For 9 films that contain ruthenium, we calculated the surface energy and mean nearest-neighbour distance with PBEsol, using GPAW, and collect the results here.

| crystal | crystal structure | film | surface energy (J/m²) | mean nearest-neighbour distance (Å) |
|---|---|---|---|---|
| RuP2(100) | Pnnm | 10.2 Å | 2.740 | 2.2502 |
| CoNiCuRu(100) | I-4m2 | 3.6 Å | 2.410 | 2.3323 |
| ZrRuP(010) | Pnma | 3.9 Å | 2.466 | 2.4185 |
| AuRuGe2(100) | Pmn2_1 | 7.3 Å | 1.388 | 2.4242 |
| Al3Ru2(101) | I4/mmm | 6.0 Å | 2.730 | 2.4925 |
| AlRu(110) | CsCl type | 6.3 Å | 2.505 | 2.5614 |
| TiRu(110) | CsCl type | 12.9 Å | 2.826 | 2.5942 |
| PtRu(110) | P4/mmm | 11.4 Å | 2.791 | 2.6446 |
| ZrRu(110) | CsCl type | 11.4 Å | 2.329 | 2.7342 |

No clear link between mean nearest-neighbour distance and surface energy appears in these data. For ZrRuP(010) and AuRuGe2(100), the mean nearest-neighbour distance barely differs (2.4185 Å, 2.4242 Å), while the surface energy does (2.466 J/m², 1.388 J/m²). In this set, the mean nearest-neighbour distance is largest for ZrRu(110) (2.7342 Å) and smallest for RuP2(100) (2.2502 Å).